Below are 12 crystals that contain tin with their effective hole mass, band gap and volume per atom, as calculated in the unnamed plane-wave code with r2SCAN. The mean atomic mass column is taken from the formula rather than from the calculations.

```
crystal             mean atomic mass (u)  hole mass (mₑ)  band gap (eV)  volume per atom (Å³)
SnPb3O6 (R-3)                         84           1.359          1.140                 14.41
ZrHf2SnS8 (I-42m)                     69           0.660          1.315                 20.84
TiSnPb2O6 (P4mm)                      68           0.633          2.744                 13.26
Si5Sn3 (P-43m)                        62           0.160          0.689                 25.26
HfSnO4 (Pmma)                         60           4.022          3.546                 20.32
MgZnSn6O8 (P1)                        58           1.038          1.435                 17.67
BaHfTiSnO6 (F-43m)                    58           0.853          2.662                 13.28
Zr2HfSnO8 (I-42m)                     51           1.641          4.447                 11.33
Si4GeSnC2 (Pm)                        41           0.246          0.370                 16.70
SiGeSn2O8 (C2/m)                      39           1.445          2.475                 10.25
Si11Sn (R3)                           36           0.247          0.573                 21.16
Al2SnO4 (Ama2)                        34           1.723          4.071                 14.04
```

On the whole, the effective hole mass and the band gap go up together: a larger effective hole mass tends to come with a larger band gap. SnPb3O6 and TiSnPb2O6 go the other way. Although the effective hole mass of SnPb3O6 (1.359 mₑ) is larger than that of TiSnPb2O6 (0.633 mₑ), the band gap of SnPb3O6 (1.140 eV) is smaller than that of TiSnPb2O6 (2.744 eV).

Of all crystals in the table, HfSnO4 has the largest effective hole mass (4.022 mₑ) and Si5Sn3 the smallest effective hole mass (0.160 mₑ). The 8 crystals that contain oxygen have a mean effective hole mass of 1.589 mₑ, the others one of 0.328 mₑ.